Calculations with r2SCAN in VASP provided the surface energy, work function and mean nearest-neighbour distance of 14 films with (100) faces, which are presented in the following table.

```
crystal          crystal structure    film  surface energy (J/m²)  work function (eV)  mean nearest-neighbour distance (Å)
In(100)                     I4/mmm   7.7 Å                    0.4                 4.0                                3.194
SrCu2Sb2(100)               P4/nmm   4.5 Å                    0.6                 3.9                                2.674
La2Sb(100)                  I4/mmm   9.1 Å                    0.8                 2.8                                3.257
NiSi2P3(100)                  Imm2   3.5 Å                    0.8                 5.4                                2.214
KNi2Sb2P2(100)                Immm   9.4 Å                    0.9                 3.8                                2.444
SrAl4(100)                  I4/mmm   8.8 Å                    0.9                 3.7                                2.801
NiPdSiGe(100)               Pmn2_1   8.3 Å                    1.4                 4.7                                2.330
PtIrSi2(100)                Pmn2_1   3.5 Å                    1.5                 4.8                                2.368
Cu5Pt(100)                    C2/m   5.2 Å                    1.7                 4.5                                2.493
NbNi3(100)                    Pmmn   4.2 Å                    2.4                 4.8                                2.429
YRu2Si2(100)                I4/mmm   8.3 Å                    2.4                 4.4                                2.496
ZrIr2MoSi2(100)             Pmn2_1   3.8 Å                    2.5                 4.5                                2.471
Al2Ru(100)                  I4/mmm  15.6 Å                    2.7                 4.4                                2.564
HfVSi(100)                  P4/nmm   9.1 Å                    2.8                 4.1                                2.568
```

The work function ranges from 2.8 eV for La2Sb(100) to 5.4 eV for NiSi2P3(100). The data suggest an inverse tendency: where the work function is larger, the mean nearest-neighbour distance is usually smaller. Al2Ru(100) and KNi2Sb2P2(100) go against this tendency. Al2Ru(100) has the larger work function of the two (4.4 eV against 3.8 eV). Yet its mean nearest-neighbour distance is larger: 2.564 Å against 2.444 Å. The mean work function is 3.5 eV for the 3 entries that contain antimony and 4.5 eV for all other entries.